# Point defects in crystals that contain tin: density of states near the Fermi level and maximum atomic spin moment

Using PBEsol in GPAW, I worked out the density of states near the Fermi level and maximum atomic spin moment for 7 point defects in crystals that contain tin, and these calculated values make up the table below.

```
crystal   crystal structure                                                              defect  DOS within 0.4 eV of the Fermi level (states/eV per atom)  max. spin moment of an atom (μB)
Co3Sn2S2               R-3m                                          Bi-doped, cell of 28 atoms                                                       0.57                               0.3
TiFe2Sn             Heusler                                                              25% Co                                                       0.53                               0.7
ScCo2Sn             Heusler                                          Ta-doped, cell of 32 atoms                                                       0.51                               0.7
TiCo2Sn             Heusler                                 Sn-on-Co antisite, cell of 32 atoms                                                       0.62                               1.0
Si2Ge3Sn               P3m1                                           V-doped, cell of 24 atoms                                                       0.20                               1.2
Fe3Sn                 Fm-3m                Fe vacancy (next to 4 Fe and 4 Sn), cell of 31 atoms                                                       0.89                               2.5
SiGe3Sn4               P3m1  Mn-doped, +3% biaxial strain in the (0001) plane, cell of 32 atoms                                                       0.24                               3.4
```

Knowing the maximum atomic spin moment of a crystal in this table does not say much about its density of states near the Fermi level. Of the crystals in the table, the Fe vacancy in Fe3Sn has the highest density of states near the Fermi level (0.89 states/eV per atom) and V-doped Si2Ge3Sn has the lowest density of states near the Fermi level (0.20 states/eV per atom).